**Crystals of space group P3m1 and their net spin moment per atom, volume per atom, formation energy and density**

The table lists 14 crystals of space group P3m1 together with their net spin moment per atom, volume per atom, formation energy and density, as calculated with PBE in VASP 6.6.1.

```
crystal	net moment per atom (μB)	volume per atom (Å³)	formation energy (eV/atom)	density (g/cm³)
NbCrW3N5	0.07	10.105	-0.36	12.59
CoRh7Ru6	0.11	13.734	0.03	11.97
MnFePd9Pt	0.85	15.066	-0.13	11.61
Co5Ag6Ir	0.74	14.752	0.30	10.64
Ta2Cr3CN4	0.07	9.438	-0.53	10.31
ZrCrMo4N6	0.11	10.173	-0.54	8.31
CrRuN2	0.54	10.980	-0.06	6.85
EuGeN2	1.67	16.163	-0.30	6.49
Ti5TaC4	0.07	12.546	-0.68	6.20
MnZnTeSe	1.20	22.005	-0.23	6.17
Mg2Co3GeO6	0.75	10.141	-1.27	5.38
FeCuSe2	0.93	21.551	-0.10	5.34
ZnCoO2	0.75	12.167	-1.03	5.33
AlFeAsN	0.91	15.784	0.10	4.52
```

- On the whole, the net spin moment per atom follows the volume per atom upward, although some crystals may not fit the trend.
- CoRh7Ru6 and Mg2Co3GeO6 go against this. The volume per atom of CoRh7Ru6 is larger (13.734 Å³ versus 10.141 Å³), but its net spin moment per atom, 0.11 μB, is smaller than the 0.75 μB of Mg2Co3GeO6.
- For the 4 crystals that contain chromium, the volume per atom comes to 10.174 Å³ on average, against 15.391 Å³ for the remaining ones.
- With a volume per atom of 10.105 Å³ for NbCrW3N5 and 10.141 Å³ for Mg2Co3GeO6, the two are close, yet the net spin moment per atom is 0.07 μB for NbCrW3N5 and 0.75 μB for Mg2Co3GeO6.
- None of the other crystals reaches the volume per atom of MnZnTeSe, which is 22.005 Å³, and none goes below that of Ta2Cr3CN4, which is 9.438 Å³.